Calculated minimum direct gap and mean nearest-neighbour distance of films that contain fluorine

Listed are 15 films that contain fluorine with their minimum direct gap and mean nearest-neighbour distance, as calculated by PBEsol in SIESTA.

```
crystal          crystal structure                              film  minimum direct gap (eV)  mean nearest-neighbour distance (Å)
BaSrI2F2(11-20)               R-3m                             4.3 Å                    3.818                                 2.80
Cs2PtBr4F2(110)                  –             8 Å, F at the surface                    1.535                                 2.47
Na2ClF(110)                 P4/mmm                             8.0 Å                    5.236                                 2.45
PbF2(010)                     Pnma                             7.7 Å                    4.295                                 2.38
SrF2(311)                 fluorite                             8.8 Å                    5.547                                 2.36
ZnCdPF(11-20)                P-6m2                             8.1 Å                    1.112                                 2.33
NaF(001)                 rock salt                            13.9 Å                    6.074                                 2.32
CdF2(110)                 fluorite                             5.8 Å                    2.928                                 2.29
CaF2(010)                   Pmc2_1                            12.5 Å                    5.786                                 2.24
CaHfO2F2(11-20)                R3m                             7.4 Å                    4.406                                 2.07
Si4F(111)                        –  13 Å, H-capped, F at the surface                    1.396                                 2.07
MgF2(100)                   rutile                             6.9 Å                    6.389                                 1.96
MgZnF4(100)                P-42_1m                             4.7 Å                    4.998                                 1.95
CsAsF6(11-20)                  R-3                             3.7 Å                    5.012                                 1.95
CsSO2F(010)                   Pnma                             9.5 Å                    3.730                                 1.86
```

For the crystals listed, the mean nearest-neighbour distance shows no clear dependence on the minimum direct gap. For MgF2(100), a minimum direct gap of 6.389 eV is obtained, the largest in the table. The smallest, 1.112 eV, is obtained for ZnCdPF(11-20).